# Point defects in crystals that contain silicon: change in volume per atom and maximum atomic spin moment

For 13 point defects in crystals that contain silicon, change in volume per atom and maximum atomic spin moment were computed at the PBEsol level using VASP 6.6.1 and are summarized in the table.

<table>
<tr><th>crystal</th><th>crystal structure</th><th>defect</th><th>change in volume (%)</th><th>max. spin moment of an atom (μB)</th></tr>
<tr><td>SiGeSnN4</td><td>Cc</td><td>Ga-doped, cell of 28 atoms</td><td>-1.771</td><td>0.114</td></tr>
<tr><td>NaAlSi</td><td>P4/nmm</td><td>Fe-doped, +0.75% biaxial strain in the (001) plane, cell of 24 atoms</td><td>-0.454</td><td>1.989</td></tr>
<tr><td>TiSiC2</td><td>P3m1</td><td>N-doped, cell of 48 atoms</td><td>-0.432</td><td>0.123</td></tr>
<tr><td>Co3PtSi4</td><td>R3</td><td>25% Ni</td><td>-0.385</td><td>0.296</td></tr>
<tr><td>ScMnSi</td><td>P-62m</td><td>11.1% As</td><td>0.193</td><td>2.178</td></tr>
<tr><td>Co4SiGe</td><td>Pmc2_1</td><td>6.25% Fe</td><td>0.336</td><td>1.370</td></tr>
<tr><td>Si3SnO8</td><td>Cmmm</td><td>N-doped, cell of 48 atoms</td><td>0.363</td><td>0.574</td></tr>
<tr><td>Fe3Si</td><td>Fm-3m</td><td>Ge-doped, cell of 32 atoms</td><td>0.792</td><td>2.479</td></tr>
<tr><td>SiO2</td><td>I-42d</td><td>N-doped, cell of 24 atoms</td><td>1.252</td><td>0.540</td></tr>
<tr><td>CoSi</td><td>CsCl type</td><td>6.25% Pt</td><td>2.569</td><td>0.459</td></tr>
<tr><td>CoMoSi</td><td>half-Heusler</td><td>25% Ru</td><td>3.705</td><td>0.000</td></tr>
<tr><td>Si3N4</td><td>P31c</td><td>Se-doped, cell of 28 atoms</td><td>3.985</td><td>0.172</td></tr>
<tr><td>SiGeO4</td><td>Cmmm</td><td>Ta-doped, cell of 24 atoms</td><td>4.220</td><td>0.640</td></tr>
</table>

The maximum atomic spin moment of Ge-doped Fe3Si, 2.479 μB, is the maximum of the set. The minimum, 0.000 μB, belongs to CoMoSi with 25% Ru. Change in volume per atom varies independently of maximum atomic spin moment across the listed crystals, as far as the table shows.